### Point defects in crystals that contain platinum: calculated distance to the site's neighbours, change in volume per atom and substitution energy

Listed below are the distance to the site's neighbours, change in volume per atom and substitution energy of 11 point defects in crystals that contain platinum. All values were calculated at the MACE-MPA-0 level, with MACE 0.3.16 used throughout.

\begin{tabular}{lrrrrr}
\hline
crystal & crystal structure & defect & mean distance to neighbours (Å) & change in volume (\%) & substitution energy (eV) \\
\hline
Mg2Pt3O8 & R-3m & Bi-doped, cell of 26 atoms & 2.385 & 4.94 & 3.27 \\
Zr4Pt3RuSi4 & Pm & Bi-doped, cell of 24 atoms & 2.858 & 3.57 & 2.63 \\
Al3NiPtRh & Amm2 & Au-doped, cell of 24 atoms & 2.693 & 2.35 & 0.83 \\
BaPtSi & P2\_13 & Au-doped, cell of 24 atoms & 2.526 & 0.96 & 1.14 \\
PdPt3Si4 & Pm & Ag-doped, cell of 32 atoms & 2.708 & 0.81 & 2.12 \\
VPt3 & Cu3Au type & Ta-doped, cell of 32 atoms & 2.788 & 0.78 & -0.71 \\
Na2Pt & Cmcm & Co-doped, +1.5\% biaxial strain in the (10-10) plane, cell of 24 atoms & 3.201 & 0.62 & 2.21 \\
Ni5Pt3Si8 & Pm & Fe-doped, cell of 32 atoms & 2.527 & -0.12 & -0.01 \\
FePt3 & P4/mmm & Ni-doped, cell of 32 atoms & 2.769 & -0.33 & 0.52 \\
Ag3Pt & Cu3Au type & Cu-doped, cell of 32 atoms & 2.875 & -0.39 & 0.28 \\
Pt & fcc & Ru-doped, cell of 27 atoms & 2.780 & -0.60 & -0.04 \\
\hline
\end{tabular}

The change in volume per atom and the substitution energy are found to rise together in most cases. A departure from this tendency is seen for Au-doped Al3NiPtRh and Co-doped Na2Pt. Although the change in volume per atom of Au-doped Al3NiPtRh (2.35 %) is larger than that of Co-doped Na2Pt (0.62 %), its substitution energy is lower, at 0.83 eV against 2.21 eV. The energies given are for neutral defects, with atoms taken from or given to the pure elements.